# Crystals of space group R-3c: density and lattice parameter c

The table below lists the density and lattice parameter c of 17 crystals of space group R-3c, as calculated with PET-MAD-S 1.6+D3(BJ) in UPET 0.3.1.

```
crystal  density (g/cm³)    c (Å)
N                   1.10  13.0506
CaCO3               2.73  16.9534
YAlO3               5.43  12.6106
MgCO3               3.05  14.8867
ZnCO3               4.50  14.8527
Y2O3                5.19  15.0020
LiNbO3              4.68  13.6423
Ga2O3               6.49  13.4100
CdCO3               5.03  16.2074
Rh2O3               8.00  13.7617
AlH3                1.52  11.7525
In2S3               4.93  17.6157
GaF3                4.68  13.1476
In2O3               7.30  14.5161
Ga2S3               4.37  16.5434
Al2O3               4.01  12.9523
AlF3                3.32  12.5048
```

In2S3 is found to have the largest lattice parameter c in the table (17.6157 Å), while AlH3 has the smallest (11.7525 Å). In this set of crystals, the lattice parameter c shows no clear dependence on the density.

Along Al2O3 12.9523 Å, Ga2O3 13.4100 Å, In2O3 14.5161 Å, where only one element moves down its group, each step is accompanied by a rise in the lattice parameter c. The mean lattice parameter c is 12.4550 Å among the 4 crystals that contain aluminium and 14.8915 Å among those that do not.